### Titanium vacancies: outward shift of the neighbours and maximum shift of a host atom

The table lists 20 titanium vacancies. For each crystal it gives the outward shift of the neighbours and maximum shift of a host atom. All values were calculated with GFN1-xTB in tblite 0.8.0.

```
crystal  crystal structure                                                      defect  mean outward shift of neighbours (Å)  max. shift of a host atom (Å)
TiO                  P-62m                  Ti vacancy (3-fold site), cell of 35 atoms                                  0.07                          0.067
Ti4C3N                R-3m                  Ti vacancy (next to 6 C), cell of 31 atoms                                  0.08                          0.078
Ti8C5                 R-3m                  Ti vacancy (4-fold site), cell of 25 atoms                                  0.07                          0.078
Ti2C                 Fd-3m                                Ti vacancy, cell of 23 atoms                                  0.08                          0.081
Ti2VCN2               P3m1                  Ti vacancy (next to 6 N), cell of 23 atoms                                  0.09                          0.107
Ti2O             CdI2 type                                Ti vacancy, cell of 26 atoms                                  0.12                          0.121
Ti5C2N3               R-3m                  Ti vacancy (site 2 of 3), cell of 39 atoms                                  0.13                          0.130
HfTi7N4               Amm2                  Ti vacancy (site 3 of 4), cell of 23 atoms                                  0.01                          0.157
HfTi4N5               C2/m                  Ti vacancy (site 2 of 2), cell of 29 atoms                                  0.12                          0.159
Ti2N              P4_2/mnm                                Ti vacancy, cell of 23 atoms                                  0.03                          0.166
ZrTi5N6               C2/m                  Ti vacancy (site 2 of 3), cell of 35 atoms                                  0.12                          0.170
HfTi3N4             P4/mmm                  Ti vacancy (site 1 of 2), cell of 31 atoms                                  0.10                          0.171
Ti4MoN5               C2/m                  Ti vacancy (site 2 of 2), cell of 29 atoms                                  0.13                          0.204
Ti8N5                P-4m2                  Ti vacancy (site 3 of 4), cell of 25 atoms                                  0.13                          0.217
Ti3WN4               P-3m1                  Ti vacancy (site 2 of 2), cell of 31 atoms                                  0.04                          0.222
Ti3AlO6                 R3                  Ti vacancy (site 1 of 3), cell of 39 atoms                                  0.17                          0.299
TiS2                 Fd-3m                                Ti vacancy, cell of 23 atoms                                  0.31                          0.766
TiSeS                    –                         Ti vacancy, sheet, cell of 35 atoms                                  0.29                          0.870
TiSi5C6               P3m1                                Ti vacancy, cell of 47 atoms                                  0.62                          1.231
Ti3SeS5                  –  Ti vacancy (next to 5 S and 1 Se), sheet, cell of 26 atoms                                  0.32                          1.586
```

The outward shift of the neighbours ranges from 0.01 Å to 0.62 Å. The low end is the Ti vacancy in HfTi7N4. The high end is the Ti vacancy in TiSi5C6. Crystals with a larger maximum shift of a host atom mostly have a larger outward shift of the neighbours as well. This is a tendency, not a strict rule. Compare the Ti vacancy in Ti3WN4 with the Ti vacancy in Ti2O. The maximum shift of a host atom is larger for the Ti vacancy in Ti3WN4, at 0.222 Å against 0.121 Å. The outward shift of the neighbours of the Ti vacancy in Ti3WN4, 0.04 Å, is nevertheless smaller than that of the Ti vacancy in Ti2O, 0.12 Å. Among the crystals here, 3 contain sulfur. For these, the outward shift of the neighbours averages 0.31 Å. For all others it averages 0.12 Å.